Films with (111) faces: calculated electron affinity, surface energy, mean nearest-neighbour distance and minimum direct gap

For 11 films with (111) faces, the table reports electron affinity, surface energy, mean nearest-neighbour distance and minimum direct gap. All entries come from r2SCAN calculations run in VASP.

| crystal | crystal structure | film | electron affinity (eV) | surface energy (J/m²) | mean nearest-neighbour distance (Å) | minimum direct gap (eV) |
|---|---|---|---|---|---|---|
| Cs2TeI6(111) | Fm-3m | 20.1 Å | 4.26 | 0.1 | 3.22 | 1.7 |
| K2S(111) | antifluorite | 4.3 Å | 0.89 | 0.2 | 3.21 | 2.5 |
| BaCl2(111) | fluorite | 12.8 Å | 1.34 | 0.2 | 3.16 | 6.1 |
| Mg2Sn(111) | antifluorite | 11.7 Å | 2.97 | 0.5 | 2.88 | 1.4 |
| Cs2TeCl6(111) | Fm-3m | 12.0 Å | 3.22 | 0.1 | 2.80 | 3.1 |
| Mg2Ge(111) | antifluorite | 3.7 Å | 2.54 | 0.7 | 2.71 | 1.0 |
| Mg2Si(111) | antifluorite | 7.3 Å | 2.48 | 0.7 | 2.70 | 1.7 |
| Mg3P2(111) | Pn-3m | 6.9 Å | 2.42 | 0.5 | 2.51 | 1.8 |
| Li2S(111) | antifluorite | 6.6 Å | 0.79 | 0.4 | 2.43 | 4.1 |
| Li2O(111) | antifluorite | 10.5 Å | 0.66 | 0.6 | 1.97 | 3.4 |
| Cu2O(111) | Pn-3m | 9.7 Å | 4.15 | 1.0 | 1.84 | 0.7 |

- Values of minimum direct gap range from 0.7 eV for Cu2O(111) up to 6.1 eV for BaCl2(111).
- In general, a larger minimum direct gap goes with a smaller electron affinity in this table.
- Cs2TeCl6(111) and Mg2Si(111) run against this tendency: Cs2TeCl6(111) has the larger minimum direct gap of the two (3.1 eV against 1.7 eV), yet its electron affinity is larger (3.22 eV against 2.48 eV).
- Splitting the table, the 4 crystals that contain magnesium average 1.5 eV in minimum direct gap, while the others average 3.1 eV.